Crystals of space group R3m: formation energy and mean nearest-neighbour distance

For this table I ran SevenNet with SevenNet-0 on 14 crystals of space group R3m and took their formation energy and mean nearest-neighbour distance from the output.

```
crystal      formation energy (eV/atom)  mean nearest-neighbour distance (Å)
Si5Ge3                          -0.0119                                2.385
Ni2CuSn                         -0.1070                                2.575
Ga2In2As3P                      -0.2730                                2.528
Al3Ga2SbAs4                     -0.3824                                2.492
CdHgSeS                         -0.4022                                2.622
Ti4CrFe2Co                      -0.4029                                2.541
AlB4P4N                         -0.5373                                1.862
MgMnS2                          -0.9797                                2.436
AlBN2                           -1.0156                                1.641
ZrNbCN                          -1.0635                                2.261
YSc3InN5                        -1.4458                                2.296
ZrTiPb2O6                       -2.3963                                2.074
KNbO3                           -2.4805                                2.091
BaTiO3                          -3.1400                                2.061
```

Si5Ge3 comes out on top in formation energy at -0.0119 eV/atom, while BaTiO3 sits at the bottom with -3.1400 eV/atom. Where the formation energy is higher, the mean nearest-neighbour distance is mostly larger as well. I'd point out Si5Ge3 and CdHgSeS as a counterexample. Si5Ge3 has a formation energy of -0.0119 eV/atom and CdHgSeS one of -0.4022 eV/atom, while their mean nearest-neighbour distances are 2.385 Å and 2.622 Å, so the mean nearest-neighbour distance of Si5Ge3 is smaller. AlB4P4N and YSc3InN5 likewise do not fit. Although the formation energy of AlB4P4N is higher (-0.5373 eV/atom versus -1.4458 eV/atom), AlB4P4N has a mean nearest-neighbour distance of 1.862 Å, which is smaller than the 2.296 Å I got for YSc3InN5. The 3 crystals that contain oxygen have a mean formation energy of -2.6723 eV/atom. For the others it is -0.6019 eV/atom.